Elastic constant C44, bulk modulus, transverse speed of sound and longitudinal speed of sound of crystals that contain tungsten

Listed below are 11 crystals that contain tungsten together with their elastic constant C44, bulk modulus, transverse speed of sound and longitudinal speed of sound. These quantities were computed at the SevenNet-0 level, and SevenNet 0.13.0 was used for all calculations. The synthesizability of these crystals cannot be inferred from calculations of this kind, and a number of them exist only on paper.

| crystal | structure | C44 (GPa) | bulk modulus (GPa) | transverse speed of sound (km/s) | longitudinal speed of sound (km/s) |
|---|---|---|---|---|---|
| W2MoC3 | P-6m2 | 139.8 | 381.7 | 3.24 | 6.561 |
| NiPt2W | P4/mmm | 118.7 | 257.3 | 2.07 | 4.468 |
| VWC2 | P-6m2 | 112.0 | 310.1 | 3.29 | 6.554 |
| Ta2W3C5 | P-6m2 | 103.2 | 335.4 | 2.82 | 5.791 |
| TaWMoAs3 | P3m1 | 75.1 | 166.7 | 2.06 | 4.524 |
| NbWC | P4/nmm | 72.5 | 273.0 | 2.55 | 5.566 |
| TaNbW4 | F-43m | 69.5 | 246.6 | 1.86 | 4.481 |
| NbCo3Rh3W | P-4m2 | 66.2 | 211.8 | 2.06 | 4.868 |
| TaWMoN3 | R3 | 63.3 | 317.2 | 2.68 | 5.824 |
| Hf3TaW2N6 | P-6 | 54.1 | 231.6 | 2.05 | 4.727 |
| VW2N3 | P-6m2 | 53.5 | 324.8 | 2.68 | 5.909 |

A tendency for the transverse speed of sound to be higher in crystals whose longitudinal speed of sound is higher can be seen in the table. Contrary to this tendency, Hf3TaW2N6 has a higher longitudinal speed of sound than NiPt2W (4.727 km/s against 4.468 km/s), while its transverse speed of sound is lower (2.05 km/s against 2.07 km/s).